The Poisson's ratio, Drude plasma energy and transverse speed of sound of 6 crystals of three elements were calculated with PBE in VASP 6.6.1 and are tabulated below.

| crystal | structure | Poisson's ratio | Drude plasma energy (eV) | transverse speed of sound (km/s) |
|---|---|---|---|---|
| Al2AsP | R-3m | 0.28 | 5.423 | 3.6 |
| TaNbSi | P3m1 | 0.39 | 4.756 | 2.0 |
| Sc2CuAg | Heusler | 0.33 | 4.732 | 2.4 |
| ScAl2Ru3 | P-3m1 | 0.31 | 4.440 | 3.2 |
| FeRu2Bi | Heusler | 0.34 | 3.780 | 2.2 |
| Sc3CuRu2 | P-3m1 | 0.31 | 3.558 | 2.9 |

Among these crystals the transverse speed of sound is highest for Al2AsP (3.6 km/s) and lowest for TaNbSi (2.0 km/s). The Poisson's ratio broadly runs against the transverse speed of sound: crystals whose transverse speed of sound is higher mostly have a lower Poisson's ratio.